**Crystals of three elements: volume per atom and minimum direct gap**

The table lists the volume per atom and minimum direct gap of 11 crystals of three elements. All values were calculated with MS2 in VASP.

\begin{tabular}{lrrr}
\hline
crystal & structure & volume per atom (Å³) & minimum direct gap (eV) \\
\hline
SiGeO4 & Cmmm & 8.645 & 3.389 \\
NbAlO4 & P-4m2 & 9.896 & 2.343 \\
ZnSiN2 & R3m & 10.400 & 0.890 \\
HfGeO4 & Cmmm & 10.985 & 1.893 \\
MgZrO3 & P4mm & 14.078 & 2.954 \\
AlIn3N4 & Pc & 14.126 & 0.455 \\
Zr2SN2 & P-3m1 & 14.507 & 1.881 \\
InBP2 & P-4m2 & 17.678 & 0.229 \\
Al5AgTe8 & F-43m & 27.583 & 0.600 \\
In4As3P & P-43m & 27.634 & 0.223 \\
CdPbS2 & P-4m2 & 30.174 & 1.569 \\
\hline
\end{tabular}

In general, a larger volume per atom goes with a smaller minimum direct gap, with some exceptions. Compare CdPbS2 and AlIn3N4. The volume per atom is 30.174 Å³ for CdPbS2 and 14.126 Å³ for AlIn3N4. The minimum direct gap of CdPbS2, 1.569 eV, is nevertheless larger than that of AlIn3N4, 0.455 eV.

A second deviation occurs for MgZrO3 and ZnSiN2. Although the volume per atom of MgZrO3 is larger (14.078 Å³ against 10.400 Å³), its minimum direct gap is larger (2.954 eV against 0.890 eV). At 3.389 eV, the minimum direct gap of SiGeO4 is the largest in the set. The minimum direct gap of In4As3P is the smallest, at 0.223 eV. The mean minimum direct gap is 2.645 eV over the 4 crystals that contain oxygen and 0.835 eV over the remaining ones. Although MgZrO3 and AlIn3N4 have similar volumes per atom, 14.078 Å³ and 14.126 Å³, their minimum direct gaps of 2.954 eV and 0.455 eV are clearly different.